### Log entry, crystals that contain hafnium: density, formation energy and volume per atom

For this entry we calculated the density, formation energy and volume per atom of 9 crystals that contain hafnium, using PBEsol as implemented in the unnamed code. The mean atomic mass column is taken from the formula, not from any of the runs.

| crystal | structure | density (g/cm³) | mean atomic mass (u) | formation energy (eV/atom) | volume per atom (Å³) |
|---|---|---|---|---|---|
| ZrHf2TiO8 | Pmm2 | 8.086 | 52.01 | −3.354 | 10.7 |
| Hf3Nb5N8 | Pmm2 | 10.702 | 69.50 | −1.502 | 10.8 |
| HfTi2GeO8 | Pmm2 | 5.770 | 39.57 | −2.729 | 11.4 |
| Hf5C2N3 | R-3m | 13.535 | 95.85 | −1.578 | 11.8 |
| SrHfTiPbO6 | Pmmm | 7.944 | 61.72 | −2.872 | 12.9 |
| HfTa7C5 | R3m | 14.708 | 115.78 | −0.663 | 13.1 |
| HfRe2 | P6_3/mmc | 18.086 | 183.64 | −0.369 | 16.9 |
| ScHfSb | P4/nmm | 8.634 | 115.07 | −0.719 | 22.1 |
| Y3Hf3CoHg2 | Amm2 | 10.282 | 140.26 | −0.254 | 22.7 |

There is a rough trend in the table: a higher mean atomic mass mostly comes with a larger volume per atom. For ZrHf2TiO8 and HfTi2GeO8 the rule breaks down. The mean atomic mass is 52.01 u for ZrHf2TiO8 and 39.57 u for HfTi2GeO8, while the volume per atom is 10.7 Å³ for ZrHf2TiO8 and 11.4 Å³ for HfTi2GeO8, so the volume per atom of ZrHf2TiO8 is smaller. If we take only the 3 crystals that contain oxygen, the volume per atom averages 11.7 Å³. Over the remaining crystals it averages 16.2 Å³.